**Computed mean nearest-neighbour distance, density and formation energy, crystals of space group P-3m1**

Given: the mean nearest-neighbour distance, density and formation energy of 9 crystals of space group P-3m1, as calculated with LDA in GPAW 26.7.0. The mean atomic mass is not a calculated result. It follows from the formula.

```
crystal,mean atomic mass (u),mean nearest-neighbour distance (Å),density (g/cm³),formation energy (eV/atom)
Ge2Sb2S5,61,2.64,4.848,-0.35
BaZn2P2,66,2.57,5.275,-0.68
HfPtSe4,115,2.56,8.865,-0.86
TiAl3Ni2,41,2.47,5.273,-0.54
Zr5TaSi2C4,62,2.34,7.284,-0.89
Hf5TaSi2C4,98,2.32,11.915,-0.90
Sc2InN3,41,2.22,6.063,-1.52
Ti5TaSi2C4,44,2.19,6.212,-0.91
CaAl2C2,24,2.16,3.129,-0.29
```

Where the density is higher, the formation energy tends to be lower. An exception: HfPtSe4 has a higher density than Sc2InN3 (8.865 g/cm³ against 6.063 g/cm³), and still its formation energy of -0.86 eV/atom is higher than that of Sc2InN3, -1.52 eV/atom.

Across Ti5TaSi2C4 -0.91 eV/atom, Zr5TaSi2C4 -0.89 eV/atom, Hf5TaSi2C4 -0.90 eV/atom, where one element moves down its group, the formation energy shows no steady trend. The formation energy ranges from -1.52 eV/atom for Sc2InN3 to -0.29 eV/atom for CaAl2C2.